### Table of formation energy and mean nearest-neighbour distance for crystals that contain cobalt

What follows are calculated formation energy and mean nearest-neighbour distance for 11 crystals that contain cobalt. I did the calculations in UPET 0.3.1 at the PET-OMat-S level.

\begin{tabular}{lrr}
\hline
crystal & formation energy (eV/atom) & mean nearest-neighbour distance (Å) \\
\hline
CoNiAs2 (P-3m1) & -0.260 & 2.410 \\
CoIr2RuSi8 (P2/m) & -0.421 & 2.382 \\
CoNi3RuSi10 (Imm2) & -0.390 & 2.343 \\
Al4Co (I4/mmm) & -0.225 & 2.598 \\
In4Co3Au (P3m1) & 0.261 & 2.624 \\
TiAlCo (P3m1) & -0.135 & 2.509 \\
Fe2CoNi4Pt (Pmmm) & -0.121 & 2.500 \\
HfCo4Ge6 (I-42m) & -0.278 & 2.364 \\
FeCo3 (Fm-3m) & 0.028 & 2.444 \\
CoNi9Pt2 (Cmmm) & -0.042 & 2.493 \\
Fe3CoNiPd (Cm) & 0.003 & 2.514 \\
\hline
\end{tabular}

- As far as I can see, formation energy and mean nearest-neighbour distance tend to rise together here.
- FeCo3 and Al4Co don't fit the trend. Although FeCo3 has the higher formation energy (0.028 eV/atom versus −0.225 eV/atom), its mean nearest-neighbour distance is smaller: 2.444 Å against 2.598 Å.
- The spread in formation energy is set by In4Co3Au, at 0.261 eV/atom, and CoIr2RuSi8, at −0.421 eV/atom.